Below you will find 10 crystals that contain indium. Their longitudinal speed of sound and Debye temperature were computed with PBE+D3(BJ) in CP2K. The mean atomic mass in the table is not a calculated result. It follows directly from the formula.

| crystal | structure | longitudinal speed of sound (km/s) | mean atomic mass (u) | elastic Debye temperature (K) |
|---|---|---|---|---|
| AlGaInP3 | Imm2 | 5.921 | 51 | 392.44 |
| AlInAsP | Pmm2 | 5.228 | 62 | 330.63 |
| AlInAs2 | P-4m2 | 4.738 | 73 | 295.11 |
| Ca2LiIn | Heusler | 4.420 | 50 | 291.86 |
| GaInSbP | Pmm2 | 4.320 | 84 | 263.57 |
| AlInSe3 | P6_3/mmc | 4.249 | 76 | 236.42 |
| InAlSb2 | P3m1 | 3.979 | 96 | 228.14 |
| AlGaIn2Sb4 | I-4 | 3.915 | 102 | 228.65 |
| AlGaIn2Sb4 | I-42m | 3.713 | 102 | 216.12 |
| LiInTe2 | I-42d | 3.079 | 94 | 167.83 |

Crystals with a higher Debye temperature tend to have a higher longitudinal speed of sound as well, though not in every case. An example that breaks the pattern: AlGaIn2Sb4 (I-4) (Debye temperature 228.65 K, longitudinal speed of sound 3.915 km/s) and InAlSb2 (Debye temperature 228.14 K, longitudinal speed of sound 3.979 km/s). Although the Debye temperature of AlGaIn2Sb4 (I-4) is higher, its longitudinal speed of sound is lower. Crystals that contain phosphorus (3 of them) have a mean Debye temperature of 328.88 K, whereas the other crystals average 237.73 K. The Debye temperature ranges from 167.83 K for LiInTe2 up to 392.44 K for AlGaInP3.